# Lanthanum-doped crystals: calculated change in volume per atom, distance to the site's neighbours and maximum gap near the Fermi level

The table lists the change in volume per atom, distance to the site's neighbours and maximum gap near the Fermi level of 17 lanthanum-doped crystals. All values were calculated with r2SCAN in VASP.

```
crystal	crystal structure	defect	change in volume (%)	mean distance to neighbours (Å)	max. gap near the Fermi level (eV)
BaSnS2	P2_1/c	La-doped, cell of 32 atoms	-1.885	2.999	1.570
BaF2	fluorite	La-doped, cell of 24 atoms	-1.495	2.443	6.917
BaSrHfTiO6	F-43m	La-doped, cell of 40 atoms	-0.510	2.773	3.143
ThPtSn	half-Heusler	La-doped, cell of 24 atoms	0.231	3.027	0.834
SrTiO3	cubic perovskite	La-doped, cell of 40 atoms	0.238	2.724	2.466
ThSiO4	I4_1/amd	La-doped, cell of 48 atoms	0.543	2.481	5.606
CaH2CClO3	C2/m	La-doped, cell of 32 atoms	2.468	2.512	3.289
HfSiC2	R3m	La-doped, cell of 28 atoms	2.930	2.383	0.799
MgCd3O4	Amm2	La-doped, cell of 32 atoms	3.682	2.297	0.824
Ba2ZrSnO6	P4/mmm	La-doped, cell of 40 atoms	3.809	2.272	4.010
ScNbO4	P2/c	La-doped, cell of 24 atoms	4.216	2.387	3.938
Ba2ScNbO6	Fm-3m	La-doped, cell of 40 atoms	4.236	2.297	3.095
LuVO4	I4_1/a	La-doped, cell of 24 atoms	4.335	2.460	3.011
Hf3N4	I-43d	La-doped, cell of 28 atoms	4.495	2.485	1.346
MgZn3O4	P3m1	La-doped, cell of 32 atoms	5.227	2.241	1.464
HfO2	Pca2_1	La-doped, cell of 24 atoms	5.654	2.418	4.125
ZrHfO4	Pc	La-doped, cell of 24 atoms	6.025	2.417	3.817
```

The maximum gap near the Fermi level is largest for La-doped BaF2, with 6.917 eV. It is smallest for La-doped HfSiC2, with 0.799 eV. For these crystals, the distance to the site's neighbours and the maximum gap near the Fermi level appear unrelated.